## Table of net spin moment per atom and density of states near the Fermi level for films that contain manganese

The 12 films that contain manganese in the table below were calculated with r2SCAN in VASP, and for each we give the net spin moment per atom and density of states near the Fermi level. Structural relaxation was carried out separately, with PBEsol, ahead of these calculations.

| crystal | crystal structure | film | net moment per atom (μB) | DOS within 0.2 eV of the Fermi level (states/eV per atom) |
|---|---|---|---|---|
| BaMn2Sb2(101) | I4/mmm | 8.4 Å | 1.34 | 0.40 |
| MnSi(001) | P2_13 | 8.9 Å | 1.05 | 0.56 |
| Mn2FeNi(110) | P4/mmm | 8.0 Å | 2.65 | 0.69 |
| MnFe(110) | CsCl type | 3.9 Å | 3.32 | 0.88 |
| MnCoP(010) | Pnma | 6.8 Å | 1.22 | 0.64 |
| LaMn2Si2(101) | I4/mmm | 11.1 Å | 1.10 | 0.68 |
| CaMn2Ge2(100) | I4/mmm | 7.9 Å | 1.30 | 0.60 |
| MnFe2NiPt2(110) | P4/mmm | 3.8 Å | 2.01 | 0.67 |
| Mn3Fe4(0001) | R-3m | 11.2 Å | 2.43 | 0.87 |
| MnFeCo2(110) | P4mm | 6.9 Å | 2.52 | 0.66 |
| MnCo(11-20) | WC type | 6.1 Å | 2.65 | 0.91 |
| MnP(001) | Pnma | 8.7 Å | 1.02 | 0.66 |

Broadly, where the net spin moment per atom is larger, the density of states near the Fermi level is higher too. One departure concerns BaMn2Sb2(101) and MnP(001). With 1.34 μB, BaMn2Sb2(101) has a larger net spin moment per atom than MnP(001) with 1.02 μB, but its density of states near the Fermi level is lower: 0.40 states/eV per atom compared with 0.66 states/eV per atom.